The table below lists mean nearest-neighbour distance, density, band gap and lattice parameter c for 9 crystals with the wurtzite structure, all calculated with PBEsol+D3 in GPAW 26.7.0.

```
crystal  mean nearest-neighbour distance (Å)  density (g/cm³)  band gap (eV)  c (Å)
AlN                                   1.8891             3.27          4.167   4.98
GaN                                   1.9644             5.94          1.807   5.23
BeSe                                  2.2099             4.38          3.021   5.94
ZnS                                   2.2978             4.33          2.280   6.15
LiBr                                  2.4859             3.04          4.832   6.44
GaAs                                  2.4475             5.30          0.497   6.58
MgSe                                  2.5419             3.38          2.626   6.68
ZnTe                                  2.5965             5.94          1.456   6.96
InSb                                  2.7951             5.83          0.000   7.50
```

On the whole, a crystal with a larger band gap usually has a lower density. The tendency does not hold for GaN and GaAs. The band gap is 1.807 eV for GaN and 0.497 eV for GaAs, while the density is 5.94 g/cm³ and 5.30 g/cm³ respectively, so the density of GaN is higher. For the band gap, the extremes are LiBr (4.832 eV) and InSb (0.000 eV).